Maximum shift of a host atom and density of states near the Fermi level of point defects in crystals that contain tungsten

Each of the 19 point defects in crystals that contain tungsten in the table was calculated with PBEsol in VASP, and the table gives the resulting maximum shift of a host atom and density of states near the Fermi level.

```
crystal	crystal structure	defect	max. shift of a host atom (Å)	DOS within 0.4 eV of the Fermi level (states/eV per atom)
Ta2W2CN	P2/m	Ta interstitial, cell of 25 atoms	1.746	0.5
TaWSiC	C2/m	W-on-Si antisite, +1.2% biaxial strain in the (001) plane, cell of 24 atoms	0.773	0.4
WMoAs2P2	Cm	As-on-W antisite, cell of 36 atoms	0.212	0.3
NbV2WO8	Cmm2	V vacancy (site 1 of 2), cell of 23 atoms	0.177	0.4
W2As3	C2/m	W vacancy (8-fold site), cell of 29 atoms	0.171	0.4
HfW2	cubic Laves	O interstitial, cell of 25 atoms	0.170	0.5
WSiC2	P6_3mc	W-on-Si antisite, cell of 32 atoms	0.161	0.4
ReWO6	P4/mmm	H interstitial, cell of 33 atoms	0.147	0.2
ZrWC	P3m1	Zr vacancy, cell of 26 atoms	0.114	0.6
WMo3Si8	C2/m	Si vacancy (site 2 of 4), cell of 35 atoms	0.106	0.3
Ru6WMo	P-6m2	W-on-Ru antisite (site 2 of 2), cell of 24 atoms	0.098	0.9
Ti2CuW2	Cm	Cu vacancy, cell of 24 atoms	0.090	1.0
Ti2Al9W	P4/mmm	W-on-Al antisite (site 3 of 4), cell of 24 atoms	0.065	0.6
TiTaWN3	P3m1	N vacancy (next to 3 Ti and 3 W), cell of 23 atoms	0.053	0.4
Re2W	P-3m1	W-on-Re antisite (next to 9 Re and 3 W), cell of 24 atoms	0.032	0.8
W2Mo3N5	P-6m2	W-on-Mo antisite (site 1 of 2), cell of 40 atoms	0.018	0.5
TaW3	Fm-3m	W-on-Ta antisite, cell of 32 atoms	0.016	0.4
TaWN2	P-6m2	W-on-Ta antisite, −1.2% biaxial strain in the (0001) plane, cell of 36 atoms	0.012	0.4
TaW6Mo	R-3m	Mo-on-W antisite (next to 3 Mo, 1 Ta and 4 W), cell of 32 atoms	0.007	0.4
```

No clear connection between density of states near the Fermi level and maximum shift of a host atom can be seen among these crystals.